**A table of change in volume per atom and distance to the site's neighbours for point defects in crystals that contain copper**

We calculated the change in volume per atom and distance to the site's neighbours of 14 point defects in crystals that contain copper with PET-OMat-S. The calculations used UPET. The table gives the results.

| crystal | crystal structure | defect | change in volume (%) | mean distance to neighbours (Å) |
|---|---|---|---|---|
| SrCuO2 | P4/mmm | Bi-doped, cell of 32 atoms | 4.0 | 2.21 |
| AlCuS2 | I-42d | Ni-doped, cell of 32 atoms | -0.5 | 2.26 |
| Cu2SiS3 | Cc | V-doped, cell of 36 atoms | 0.6 | 2.27 |
| CuInS2 | I-42d | 25% Li | -3.1 | 2.42 |
| ZnCuS2 | P3m1 | Au-doped, +2% biaxial strain in the (0001) plane, cell of 36 atoms | 0.8 | 2.44 |
| Cu2HgSnS4 | I-42m | Sb-doped, cell of 32 atoms | 0.7 | 2.57 |
| Cu2ZnSnSe4 | I-4 | As-doped, cell of 40 atoms | -0.5 | 2.59 |
| Ga3CoCu | P3m1 | Zn-doped, cell of 30 atoms | 2.1 | 2.66 |
| CoCuAg | P3m1 | 11.1% Mn | 0.9 | 2.72 |
| ZnAlCu12Bi2 | P-6m2 | 16.7% Pb | -0.4 | 2.75 |
| Cu2AgSn | Pmm2 | 12.5% Zn | -2.0 | 2.75 |
| Cu2Sb | P4/nmm | Zn-doped, cell of 24 atoms | 1.3 | 2.76 |
| Al4Cu | I4/mmm | 12.5% Ge | 1.9 | 2.81 |
| Cu3Au3Sn2 | Amm2 | 8.33% Zn | -0.2 | 2.91 |

We find no clear link between change in volume per atom and distance to the site's neighbours in these crystals. For the 5 crystals that contain sulfur, the distance to the site's neighbours averages 2.39 Å. The remaining crystals average 2.68 Å. The distance to the site's neighbours is largest for Cu3Au3Sn2 with 8.33% Zn, at 2.91 Å, and smallest for Bi-doped SrCuO2, at 2.21 Å.